**Crystals that contain zinc, calculated density, formation energy and mean nearest-neighbour distance**

This record gives calculated density, formation energy and mean nearest-neighbour distance for 11 crystals that contain zinc. The calculations were run in SIESTA with LDA.

```
crystal               density (g/cm³)  formation energy (eV/atom)  mean nearest-neighbour distance (Å)
MnZnCdTe3 (Imm2)                  5.6                     -0.0320                                 2.67
TiZn (CsCl type)                  6.6                     -0.2026                                 2.64
ZnCdTe2 (P-4m2)                   5.9                     -0.2501                                 2.68
ZnCd2Te3 (C2)                     6.0                     -0.2646                                 2.69
Zn2BeSe3 (Immm)                   6.1                     -0.3398                                 2.53
ZnPb2TeSe2 (Immm)                 8.1                     -0.3835                                 2.86
LiZnN (half-Heusler)              5.2                     -0.6897                                 2.08
Mg3Zn2Hg3Se8 (Cmm2)               5.8                     -0.6925                                 2.50
Zn5HgS6 (Pm)                      5.0                     -0.7163                                 2.33
MgZn2S3 (P3m1)                    3.5                     -1.0390                                 2.33
ZnCuO2 (P3m1)                     6.0                     -1.2375                                 1.92
```

In most cases, the crystals with the larger mean nearest-neighbour distance also showed the higher formation energy. Against the tendency, ZnPb2TeSe2 shows a larger mean nearest-neighbour distance than TiZn (2.86 Å vs. 2.64 Å), while its formation energy is lower (-0.3835 eV/atom vs. -0.2026 eV/atom). Comparing ZnCd2Te3 with MnZnCdTe3 gave one more exception. For ZnCd2Te3, the mean nearest-neighbour distance was larger (2.69 Å as opposed to 2.67 Å), whereas the formation energy was lower (-0.2646 eV/atom as opposed to -0.0320 eV/atom). The 3 crystals that contain cadmium had a mean formation energy of -0.1822 eV/atom, the others one of -0.6626 eV/atom.